## A table of band gaps for crystals that contain arsenic

For 8 crystals that contain arsenic, the band gaps were calculated with LDA using CP2K 2026.2, and the results are collected in the following table. The crystal structures had been relaxed beforehand with r2SCAN. Unlike the other columns, the mean atomic mass is not calculated but follows directly from the formula. Calculations with LDA usually underestimate band gaps relative to measured ones.

```
crystal	mean atomic mass (u)	band gap (eV)
VMoGe3As (Cm)	73	0.00
In3AsP2 (Pmm2)	80	0.00
GaBSbAs (Pmm2)	69	0.00
Al4In2BiAs4P (P3m1)	73	0.00
FeAs2 (Pnnm)	69	0.23
Al2BAs3 (P3m1)	48	0.27
Ga2AsP (R3m)	61	0.75
Al2Ga3As5 (Imm2)	64	0.84
```

Averaged over the 3 crystals that contain gallium, the band gap is 0.53 eV. For the remaining crystals the mean is 0.10 eV. In most cases, a crystal with a larger band gap has a lower mean atomic mass. Against this trend, Al2Ga3As5 has a larger band gap than Al2BAs3 (0.84 eV and 0.27 eV), but a mean atomic mass that is higher, 64 u as opposed to 48 u.